# Formation energy, mean nearest-neighbour distance and density of crystals of space group Cm from calculation

We calculated the formation energy, mean nearest-neighbour distance and density of 9 crystals of space group Cm with PBE in VASP, and the table collects the results.

| crystal | formation energy (eV/atom) | mean nearest-neighbour distance (Å) | density (g/cm³) |
|---|---|---|---|
| Ga3In3As2N4 | −0.047 | 2.1053 | 6.00 |
| ZrHfTi2Si8 | −0.580 | 2.5380 | 5.27 |
| AlIn5As2N4 | −0.013 | 2.1875 | 6.00 |
| AlGaCd3SnO8 | −1.610 | 2.0242 | 6.18 |
| AlGaIn3As5 | −0.297 | 2.5416 | 5.00 |
| AlIn2As2N | −0.228 | 2.2077 | 5.24 |
| Y4S5O | −2.286 | 2.5375 | 3.99 |
| Ga5Sb2PN2 | −0.036 | 2.1881 | 5.52 |
| Al5Ga3Sb8 | −0.163 | 2.6942 | 4.54 |

Among these crystals, AlGaCd3SnO8 has the smallest mean nearest-neighbour distance, 2.0242 Å, while that of Al5Ga3Sb8 is largest, 2.6942 Å. A higher density tends to go with a smaller mean nearest-neighbour distance in this table. For AlGaIn3As5 and Y4S5O, the density is 5.00 g/cm³ and 3.99 g/cm³, and the mean nearest-neighbour distance is 2.5416 Å and 2.5375 Å. Here the crystal with the higher density has the larger mean nearest-neighbour distance, against the tendency.